A look at distance to the site's neighbours and change in volume per atom in magnesium-doped crystals that contain nitrogen

For 10 magnesium-doped crystals that contain nitrogen, the distance to the site's neighbours and change in volume per atom listed here come from calculations with SevenNet-0, carried out in SevenNet.

| crystal | crystal structure | defect | mean distance to neighbours (Å) | change in volume (%) |
|---|---|---|---|---|
| GaAlN2 | Pmc2_1 | Mg-doped, cell of 32 atoms | 2.046 | 1.6 |
| AlGa2N3 | I-4m2 | Mg-doped, cell of 30 atoms | 2.049 | 1.5 |
| Al5InN6 | P3m1 | Mg-doped, cell of 48 atoms | 2.050 | 1.1 |
| Cu3Ag3N2 | P-4m2 | Mg-doped, cell of 32 atoms | 2.055 | -0.6 |
| ZnSiN2 | I-42d | Mg-doped, cell of 40 atoms | 2.075 | 0.2 |
| Al2In2PN3 | Pmm2 | Mg-doped, cell of 32 atoms | 2.109 | 0.8 |
| InN | zinc blende | Mg-doped, cell of 32 atoms | 2.116 | -0.3 |
| Li2PNO6 | R32 | Mg-doped, cell of 40 atoms | 2.130 | -0.7 |
| ScInN2 | R-3m | Mg-doped, −2% biaxial strain in the (0001) plane, cell of 28 atoms | 2.289 | -0.3 |
| YSc2N3 | Pmmm | Mg-doped, cell of 24 atoms | 2.310 | -2.5 |

Mg-doped GaAlN2 has the smallest distance to the site's neighbours in the table (2.046 Å), and Mg-doped YSc2N3 the largest (2.310 Å). Broadly speaking, a larger change in volume per atom goes hand in hand with a smaller distance to the site's neighbours in this table. The trend does not always hold. Mg-doped Al2In2PN3 has a larger change in volume per atom than Mg-doped Cu3Ag3N2 (0.8 % against -0.6 %), yet its distance to the site's neighbours is larger: 2.109 Å compared with 2.055 Å.